The volume per atom, maximum zone-centre phonon frequency without LO shift, minimum optical phonon frequency and density of crystals with the fluorite structure

The calculations cover 8 crystals with the fluorite structure. They were run with SevenNet-l3i5 in SevenNet 0.13.0. The table collects the resulting volume per atom, maximum zone-centre phonon frequency without LO shift, minimum optical phonon frequency and density.

```json
[
  {"crystal": "ZrSe2", "volume per atom (Å³)": 24.4, "max. phonon at Γ, no LO shift (cm⁻¹)": 155.49, "min. optical phonon at Γ (cm⁻¹)": 115.16, "density (g/cm³)": 5.7},
  {"crystal": "IrSn2", "volume per atom (Å³)": 22.2, "max. phonon at Γ, no LO shift (cm⁻¹)": 93.19, "min. optical phonon at Γ (cm⁻¹)": 91.79, "density (g/cm³)": 10.7},
  {"crystal": "ZrS2", "volume per atom (Å³)": 20.9, "max. phonon at Γ, no LO shift (cm⁻¹)": 227.12, "min. optical phonon at Γ (cm⁻¹)": 186.73, "density (g/cm³)": 4.1},
  {"crystal": "AcH2", "volume per atom (Å³)": 17.2, "max. phonon at Γ, no LO shift (cm⁻¹)": 911.50, "min. optical phonon at Γ (cm⁻¹)": 703.70, "density (g/cm³)": 7.4},
  {"crystal": "RuSi2", "volume per atom (Å³)": 15.3, "max. phonon at Γ, no LO shift (cm⁻¹)": 270.78, "min. optical phonon at Γ (cm⁻¹)": 115.59, "density (g/cm³)": 5.7},
  {"crystal": "CaF2", "volume per atom (Å³)": 14.0, "max. phonon at Γ, no LO shift (cm⁻¹)": 302.22, "min. optical phonon at Γ (cm⁻¹)": 216.34, "density (g/cm³)": 3.1},
  {"crystal": "ZrO2", "volume per atom (Å³)": 11.4, "max. phonon at Γ, no LO shift (cm⁻¹)": 547.10, "min. optical phonon at Γ (cm⁻¹)": 212.29, "density (g/cm³)": 6.0},
  {"crystal": "TiH2", "volume per atom (Å³)": 7.2, "max. phonon at Γ, no LO shift (cm⁻¹)": 1256.74, "min. optical phonon at Γ (cm⁻¹)": 1074.04, "density (g/cm³)": 3.8}
]
```

The maximum zone-centre phonon frequency without LO shift and the volume per atom tend to move in opposite directions. A higher maximum zone-centre phonon frequency without LO shift mostly comes with a smaller volume per atom. Compare AcH2 with CaF2. The maximum zone-centre phonon frequency without LO shift of AcH2 is higher, 911.50 cm⁻¹ against 302.22 cm⁻¹. But the volume per atom of AcH2 is larger, 17.2 Å³ against 14.0 Å³. In ZrO2 11.4 Å³, ZrS2 20.9 Å³, ZrSe2 24.4 Å³, one element moves down its group. At each step the volume per atom increases.